Using VASP with MS2, the band gaps were calculated for 7 crystals of space group I-4m2, and the results are collected in the table below. Before these calculations, the crystal structures were relaxed with PBE, which is another method. The mean atomic mass is included for comparison. It is found from the formula rather than from the calculations.

| crystal | mean atomic mass (u) | band gap (eV) |
|---|---|---|
| ZrTiO4 | 33.8 | 2.55 |
| Al2Ga3Sb2As3 | 73.1 | 0.56 |
| La2Ti3ZnO10 | 40.4 | 2.48 |
| TiNbO4 | 34.1 | 0.00 |
| HfTiGe2O8 | 41.6 | 3.16 |
| In3AsP2 | 80.2 | 0.48 |
| HfSi2SnO8 | 40.1 | 3.06 |

In this table, there is no clear relation between the band gap and the mean atomic mass.